Table of density of states near the Fermi level and maximum atomic spin moment for point defects in crystals that contain cobalt

The table lists the density of states near the Fermi level and maximum atomic spin moment of 6 point defects in crystals that contain cobalt, as calculated with revPBE in SIESTA. Structures relaxed beforehand with PBE were used.

| crystal | crystal structure | defect | DOS within 0.4 eV of the Fermi level (states/eV per atom) | max. spin moment of an atom (μB) |
|---|---|---|---|---|
| La2FeCoSi2 | P-4m2 | Si-on-Fe antisite, cell of 24 atoms | 0.7 | 0.1 |
| ScCoSn | Fmmm | 12.5% Ni | 1.0 | 0.2 |
| MnCoNiSn | F-43m | Sn-on-Co antisite, cell of 32 atoms | 0.7 | 3.6 |
| Zr2VCoH6 | Amm2 | Hf-doped, cell of 30 atoms | 0.4 | 1.1 |
| Al4CoRhRu2 | P4/mmm | 25% Mo | 0.6 | 1.0 |
| Fe4Co | R-3m | 25% Mn | 0.7 | 2.6 |

For these crystals, the density of states near the Fermi level shows no clear dependence on the maximum atomic spin moment. ScCoSn with 12.5% Ni has the highest density of states near the Fermi level of the table, 1.0 states/eV per atom, and Hf-doped Zr2VCoH6 the lowest, 0.4 states/eV per atom.